The table lists volume per atom, bulk modulus and Debye temperature for 8 crystals of four elements. All values were calculated with PET-OMAD-S in UPET. Calculations of this kind do not show whether all of these crystals can be made, and some exist only on paper.

```
crystal              volume per atom (Å³)  bulk modulus (GPa)  elastic Debye temperature (K)
Zn2Sn2Sb3P (C2)                    28.451                  50                         220.42
Sr3Ca3Au2Hg2 (Amm2)                30.326                  32                         154.75
GaBSbP (R3m)                       18.884                  87                         401.38
Li4Zn3CdAs4 (P-43m)                17.742                  56                         350.71
Al2Ga5Sb3As4 (R3m)                 25.262                  56                         285.15
NbRuCN (P-6m2)                     11.803                 261                         383.66
AlGa4InN6 (P3)                     11.826                 173                         572.26
ZnAlInSe4 (I-4)                    24.839                  36                         234.13
```

The volume per atom is largest for Sr3Ca3Au2Hg2 and smallest for NbRuCN, at 30.326 Å³ and 11.803 Å³ respectively. On the whole, bulk modulus runs against volume per atom: where the volume per atom is larger, the bulk modulus tends to be lower. The trend does not hold for Zn2Sn2Sb3P and ZnAlInSe4. Although the volume per atom of Zn2Sn2Sb3P is larger (28.451 Å³ versus 24.839 Å³), its bulk modulus is higher (50 GPa versus 36 GPa).